Effective electron mass and minimum direct gap for a set of crystals that contain tellurium

For 8 crystals that contain tellurium, the effective electron mass and minimum direct gap were calculated in Quantum ESPRESSO 7.5 at the AM05 level and are listed below. The crystal structures had been relaxed with PBEsol before these calculations. Mean atomic masses were derived from the formulas, not obtained from the calculations.

| crystal | structure | mean atomic mass (u) | electron mass (mₑ) | minimum direct gap (eV) |
|---|---|---|---|---|
| Cd5Te4Se | R3m | 115 | 0.056 | 0.409 |
| ZnCd4Te5 | R3m | 115 | 0.067 | 0.704 |
| MgCd4Te5 | R3m | 111 | 0.082 | 0.941 |
| BeCd4Te5 | R3m | 110 | 0.089 | 0.958 |
| Zn5Te4Se | R3m | 92 | 0.105 | 0.732 |
| Zn4TeS3 | P3m1 | 61 | 0.143 | 0.305 |
| CaMgTe2 | P3m1 | 80 | 0.219 | 2.407 |
| Mg4TeS3 | P3m1 | 40 | 0.250 | 1.448 |

Effective electron mass ranges from 0.056 mₑ for Cd5Te4Se up to 0.250 mₑ for Mg4TeS3. As a general tendency, a higher mean atomic mass goes with a smaller effective electron mass in this table. Against the tendency, CaMgTe2 shows a higher mean atomic mass than Zn4TeS3 (80 u vs. 61 u), while its effective electron mass is larger (0.219 mₑ vs. 0.143 mₑ).